Table of band gap, volume per atom and density for crystals that contain magnesium

The band gap, volume per atom and density were calculated for 9 crystals that contain magnesium. The method is PBE+D3. The program is SIESTA 5.4.2.

```
crystal              band gap (eV)  volume per atom (Å³)  density (g/cm³)
BaCaMg4P4 (P2/m)              1.25                  23.1            2.864
CaMgF4 (Cmc2_1)               6.66                  12.8            3.023
MgZn3Se4 (Cm)                 1.66                  24.1            4.620
MgHgS2 (R3m)                  0.93                  24.4            4.921
MgZn2CdSi2O8 (C2/m)           2.15                  10.4            5.144
Mg2Zn4CdSnO8 (P1)             1.10                  13.5            5.164
MgCd2O3 (Cm)                  0.49                  15.1            5.446
MgZnHgTe3 (P3m1)              0.65                  32.8            5.685
MgZn2CdO4 (P4/mmm)            0.21                  10.8            6.343
```

The density and the band gap tend to move in opposite directions. A higher density mostly goes with a smaller band gap. The tendency does not hold for MgZn2CdSi2O8 and BaCaMg4P4. The density of MgZn2CdSi2O8 is higher (5.144 g/cm³, against 2.864 g/cm³ for BaCaMg4P4). Its band gap is larger (2.15 eV, against 1.25 eV). The largest value of the band gap is 6.66 eV, for CaMgF4. The smallest is 0.21 eV, for MgZn2CdO4.